Crystals that contain strontium: mean nearest-neighbour distance and density

Here we look at 17 crystals that contain strontium. Their mean nearest-neighbour distance and density were calculated in MACE 0.3.16 with MACE-MPA-0, and the table below shows the results.

| crystal | structure | mean nearest-neighbour distance (Å) | density (g/cm³) |
|---|---|---|---|
| SrZr2PbO6 | P4/mmm | 2.271 | 6.416 |
| SrMgTi2O6 | Fm-3m | 2.109 | 4.264 |
| SrGeSe3 | cubic perovskite | 2.780 | 4.871 |
| Sr2NiWO6 | Fm-3m | 2.133 | 6.652 |
| BaSrRu2O6 | Pmma | 2.138 | 6.685 |
| BaSrBi3Sb3 | P-4m2 | 3.537 | 7.847 |
| SrH2 | Pnma | 2.479 | 3.269 |
| Sr3Zr3In2C2 | P-4m2 | 2.594 | 5.454 |
| SrMgZnN2 | P2/c | 2.256 | 4.823 |
| BaSrSn2Se6 | Imm2 | 2.829 | 5.228 |
| SrNi2Ge2 | I4/mmm | 2.565 | 6.419 |
| SrS2 | I4/mmm | 2.443 | 3.062 |
| BaSr3Hf4O12 | Im-3m | 2.249 | 7.550 |
| BaSrZr2O6 | I-42m | 2.249 | 5.607 |
| SrAlCdSi2 | P3m1 | 2.714 | 3.847 |
| SrAuAs | P6_3/mmc | 2.860 | 7.831 |
| SrCaTi2O6 | Pmm2 | 2.027 | 4.331 |

For this set of crystals, the mean nearest-neighbour distance neither rises nor falls in any recognisable way with the density.